**Crystals of 5 elements: band gap, volume per atom and formation energy**

This table collects the calculated band gap, volume per atom and formation energy of 9 crystals of 5 elements. All values come from TPSS calculations carried out in VASP 6.6.1.

```
crystal              band gap (eV)  volume per atom (Å³)  formation energy (eV/atom)
KNbCdWO6 (F-43m)              0.00                  12.8                      -1.965
BaSrHfTiO6 (Pmm2)             2.54                  13.5                      -3.316
KCaNbWO6 (F-43m)              0.00                  12.8                      -2.422
YScTaNbO8 (P2)                3.61                  12.4                      -3.145
CsRbAgBiCl6 (F-43m)           1.93                  32.3                      -1.350
CsRbAgAsCl6 (F-43m)           1.34                  28.8                      -1.199
Y4Hf2TiSnO14 (C2/m)           3.13                  12.7                      -3.338
AlGaIn4As3P3 (Cm)             0.35                  25.7                      -0.260
CsRbAgAuCl6 (F-43m)           0.00                  27.6                      -1.022
```

Crystals with a higher formation energy tend to have a larger volume per atom as well. Compare AlGaIn4As3P3 with CsRbAgBiCl6: the formation energy is -0.260 eV/atom for AlGaIn4As3P3 and -1.350 eV/atom for CsRbAgBiCl6, so higher for AlGaIn4As3P3, whereas the volume per atom of AlGaIn4As3P3, 25.7 Å³, is smaller than that of CsRbAgBiCl6, 32.3 Å³. Of the crystals listed, 5 contain oxygen. Their mean volume per atom is 12.8 Å³, compared with 28.6 Å³ for the others. The volume per atom ranges from 12.4 Å³ for YScTaNbO8 to 32.3 Å³ for CsRbAgBiCl6.